We report the surface energy, density of states near the Fermi level and work function of 10 films that contain silver, calculated at the PBEsol level with Quantum ESPRESSO 7.5.

\begin{tabular}{lrrrrr}
\hline
crystal & crystal structure & film & surface energy (J/m²) & DOS within 0.2 eV of the Fermi level (states/eV per atom) & work function (eV) \\
\hline
Ag3Sb(100) & Pmmn & 7.2 Å & 0.664 & 0.37 & 4.6 \\
LiCdAg2(110) & P4/mmm & 4.5 Å & 0.771 & 0.46 & 3.6 \\
Ag3Sn(100) & Pmmn & 7.2 Å & 0.798 & 0.30 & 4.5 \\
CuAgSn(100) & I4/mmm & 4.1 Å & 0.924 & 0.52 & 4.3 \\
AlAg4(10-11) & R-3m & 5.0 Å & 1.075 & 0.31 & 4.4 \\
ZrAgGe(001) & I4/mmm & 21.5 Å & 1.671 & 0.41 & 3.6 \\
AgRu(11-20) & R-3m & 9.5 Å & 1.859 & 1.40 & 4.4 \\
Zr2Ag(001) & I4/mmm & 6.1 Å & 2.433 & 1.79 & 3.8 \\
AgW4(110) & I4/mmm & 9.1 Å & 2.504 & 0.76 & 5.0 \\
AgW3(010) & Cmmm & 8.8 Å & 2.671 & 0.85 & 4.8 \\
\hline
\end{tabular}

Zr2Ag(001) shows the highest density of states near the Fermi level of the set (1.79 states/eV per atom). At the other end lies Ag3Sn(100), with 0.30 states/eV per atom. In broad terms, the density of states near the Fermi level tends to be higher where the surface energy is higher. AlAg4(10-11) and LiCdAg2(110) run counter to this tendency. The surface energy of AlAg4(10-11) (1.075 J/m²) exceeds that of LiCdAg2(110) (0.771 J/m²), whereas the density of states near the Fermi level of AlAg4(10-11) (0.31 states/eV per atom) is lower than that of LiCdAg2(110) (0.46 states/eV per atom).